**Transverse speed of sound, bulk modulus and longitudinal speed of sound across crystals of space group I4/mmm**

Using UPET with PET-MAD-S 1.6, we computed the transverse speed of sound, bulk modulus and longitudinal speed of sound of 14 crystals of space group I4/mmm. The table summarizes the results.

| crystal | transverse speed of sound (km/s) | bulk modulus (GPa) | longitudinal speed of sound (km/s) |
|---|---|---|---|
| Ti2Nb2CN3 | 4.462 | 264.57 | 8.12 |
| Y2Sc3N5 | 5.287 | 163.67 | 8.38 |
| HfTi2CN2 | 4.438 | 257.97 | 7.60 |
| Ti2Nb2C3N | 5.266 | 255.25 | 8.74 |
| Ba2ZnH6 | 2.528 | 37.13 | 4.05 |
| SrLaBi | 1.803 | 34.25 | 3.08 |
| ZrHf3N4 | 3.274 | 224.69 | 5.74 |
| Sc3AlN4 | 6.318 | 210.01 | 10.13 |
| In3AsP2 | 2.580 | 72.35 | 4.53 |
| Sc3InN4 | 5.044 | 189.12 | 8.29 |
| Sc3BN4 | 5.595 | 190.84 | 9.47 |
| CuAgSn | 1.285 | 78.30 | 3.34 |
| Sc3GaN4 | 5.431 | 200.41 | 8.93 |
| K2AgF4 | 2.099 | 44.88 | 4.30 |

On the whole, entries whose transverse speed of sound is higher also show a higher longitudinal speed of sound. Despite a transverse speed of sound of 5.287 km/s, higher than the 5.266 km/s of Ti2Nb2C3N, Y2Sc3N5 has a longitudinal speed of sound of 8.38 km/s, which is lower than the 8.74 km/s of Ti2Nb2C3N. Taken as a group, the 9 crystals that contain nitrogen have a mean longitudinal speed of sound of 8.38 km/s, while the others have one of 3.86 km/s.